**Calculated maximum gap near the Fermi level, change in volume per atom and substitution energy of caesium-doped crystals**

The table lists the maximum gap near the Fermi level, change in volume per atom and substitution energy of 7 caesium-doped crystals, all calculated with PBEsol in the unnamed plane-wave code.

\begin{tabular}{lrrrrr}
\hline
crystal & crystal structure & defect & max. gap near the Fermi level (eV) & change in volume (\%) & substitution energy (eV) \\
\hline
KNaMg2F6 & P4/mmm & Cs-doped, cell of 40 atoms & 6.51 & 2.01 & 0.5 \\
BaWO4 & I4\_1/a & Cs-doped, cell of 24 atoms & 4.57 & 4.05 & 5.7 \\
K2Na3Br5 & I4/mmm & Cs-doped, cell of 50 atoms & 3.96 & 1.81 & 0.3 \\
BaY2O4 & spinel & Cs-doped, cell of 56 atoms & 3.28 & 0.79 & 4.9 \\
Ba2MgAs2 & Cmc2\_1 & Cs-doped, cell of 30 atoms & 0.91 & 0.94 & 2.5 \\
Ba3AlAs3 & Cmce & Cs-doped, cell of 28 atoms & 0.67 & 0.97 & 2.1 \\
BaYAgTe3 & Cmcm & Cs-doped, cell of 36 atoms & 0.61 & 0.93 & 2.1 \\
\hline
\end{tabular}

Cs-doped BaY2O4 has the smallest change in volume per atom of the set and Cs-doped BaWO4 the largest, with 0.79 % and 4.05 %. As a rule, the crystals with the larger change in volume per atom also show the larger maximum gap near the Fermi level. One exception involves Cs-doped Ba3AlAs3 and Cs-doped BaY2O4. Although Cs-doped Ba3AlAs3 has the larger change in volume per atom, with 0.97 % against 0.79 %, its maximum gap near the Fermi level of 0.67 eV is smaller than that of Cs-doped BaY2O4, 3.28 eV. Each defect is neutral, and its energy counts atoms as exchanged with the pure elements.